### Calculated minimum direct gap, effective electron mass and effective hole mass for crystals that contain scandium

This table collects 12 crystals that contain scandium. Their minimum direct gap, effective electron mass and effective hole mass were calculated with VASP 6.6.1 at the r2SCAN+rVV10 level. Before these calculations, the crystal structures had been relaxed with PBEsol.

| crystal | structure | minimum direct gap (eV) | electron mass (mₑ) | hole mass (mₑ) |
|---|---|---|---|---|
| ScInSe3 | P6_3/mmc | 0.57 | 0.10 | 0.1 |
| Y2ScAlN4 | R3m | 1.54 | 0.27 | 0.4 |
| Y2ScInN4 | R3m | 1.88 | 0.40 | 0.4 |
| ScBN2 | Pmn2_1 | 1.13 | 0.71 | 0.5 |
| ScAlN2 | R-3m | 3.06 | 0.38 | 0.5 |
| ScAlGaN3 | Imm2 | 2.55 | 0.51 | 0.5 |
| Sc2AlIn2N5 | R3m | 2.03 | 0.45 | 0.6 |
| ScTaGe2O6 | Pmm2 | 2.49 | 0.44 | 0.6 |
| ScAl3O6 | P-3m1 | 5.01 | 1.93 | 0.8 |
| LaScAl2O6 | Imm2 | 4.23 | 1.63 | 1.1 |
| Sc3TaO7 | C222_1 | 3.99 | 1.54 | 1.9 |
| ScInSi2O7 | C2 | 4.24 | 0.53 | 2.3 |

If you sort by minimum direct gap, ScAl3O6 comes out on top with 5.01 eV, while ScInSe3 sits at the bottom with 0.57 eV. There is a general trend in the table for the effective hole mass to be larger where the minimum direct gap is larger. One exception is ScAlN2. Its minimum direct gap is larger than that of Sc2AlIn2N5 (3.06 eV against 2.03 eV), yet its effective hole mass is smaller (0.5 mₑ against 0.6 mₑ). Y2ScInN4 likewise does not follow the tendency when set against ScBN2. With 1.88 eV, its minimum direct gap is larger than the 1.13 eV of ScBN2, while its effective hole mass is smaller, at 0.4 mₑ compared with 0.5 mₑ. LaScAl2O6 and ScInSi2O7 have nearly the same minimum direct gap (4.23 eV and 4.24 eV), but their effective hole masses clearly differ: 1.1 mₑ against 2.3 mₑ. The mean minimum direct gap is 3.99 eV for the 5 crystals that contain oxygen and 1.82 eV for all the others.